Below, the table shows the minimum direct gap, mean nearest-neighbour distance and effective electron mass of 6 crystals of four elements, as we calculate them with r2SCAN+D3(BJ) in the unnamed code.

| crystal | structure | minimum direct gap (eV) | mean nearest-neighbour distance (Å) | electron mass (mₑ) |
|---|---|---|---|---|
| SiH9C3Cl | P2_1/m | 6.474 | 1.2182 | 0.5 |
| CaMgC2O6 | R-3 | 6.257 | 1.4714 | 1.7 |
| CaCdC2O6 | R-3 | 5.114 | 1.4922 | 0.8 |
| Si2GeSn3N8 | Cm | 1.668 | 1.9062 | 0.3 |
| Hf2Sn2SeS7 | P3m1 | 1.601 | 2.5676 | 0.5 |
| Zr2Sn2SeS7 | P3m1 | 1.532 | 2.5795 | 0.6 |

At 1.7 mₑ, the effective electron mass of CaMgC2O6 is the largest effective electron mass in the table. The smallest effective electron mass belongs to Si2GeSn3N8, with 0.3 mₑ. The minimum direct gap does not follow the effective electron mass in any clear way here.